The values in the table come from PBE+D3(BJ) calculations in VASP and give the band gap and lattice parameter a of 10 crystals of space group I4mm that contain oxygen.

```
crystal,band gap (eV),a (Å)
ZnSnO2,1.16,3.821
ZnSn7O8,0.00,3.846
Ca3TaPO7,0.00,3.907
CuSnO2,0.00,3.844
Ca3NbAsO7,0.00,3.986
Bi3SbBr4O4,1.67,5.518
ZrGePb2O6,2.62,5.659
Bi4Br3ClO4,2.24,5.555
ZnSn3O4,1.26,5.442
MgZnSn2O4,1.51,5.483
```

Crystals with a larger lattice parameter a tend to have a larger band gap as well, though the relation is not strict. An exception is Ca3TaPO7: its lattice parameter a of 3.907 Å is larger than that of ZnSnO2 (3.821 Å), while its band gap of 0.00 eV is smaller than that of ZnSnO2 (1.16 eV). The lattice parameter a hardly separates ZnSnO2 (3.821 Å) from ZnSn7O8 (3.846 Å), yet their band gap does: 1.16 eV against 0.00 eV.